We calculate the minimum direct gaps of 8 crystals that contain magnesium with PBEsol, running SIESTA 5.4.2, and collect the results in this table. The crystal structures come from an earlier relaxation with rev-vdW-DF2. The formula alone fixes the mean atomic mass, so this column is not a calculated result.

| crystal | structure | minimum direct gap (eV) | mean atomic mass (u) |
|---|---|---|---|
| MgGa2H8 | P-3m1 | 3.88 | 15.6 |
| MgGeO2 | P4mm | 1.51 | 32.2 |
| MgSnO2 | P4mm | 1.67 | 43.8 |
| MgPbO2 | P4mm | 1.91 | 65.9 |
| Mg5CdS6 | Cmm2 | 0.42 | 35.5 |
| MgAl2H8 | P-3m1 | 4.58 | 7.8 |
| MgIn2H8 | P-3m1 | 3.32 | 23.8 |
| MgB2H8 | P-3m1 | 4.45 | 4.9 |

MgAl2H8 has the largest minimum direct gap in the table, at 4.58 eV, and Mg5CdS6 has the smallest, at 0.42 eV. In most cases, a crystal whose minimum direct gap is larger has a lower mean atomic mass. Compare MgPbO2 with MgGeO2: MgPbO2 has a larger minimum direct gap (1.91 eV against 1.51 eV), and still its mean atomic mass is higher (65.9 u against 32.2 u). The series MgGeO2 1.51 eV, MgSnO2 1.67 eV, MgPbO2 1.91 eV replaces one element by the next one down its group, and the minimum direct gap grows at every step.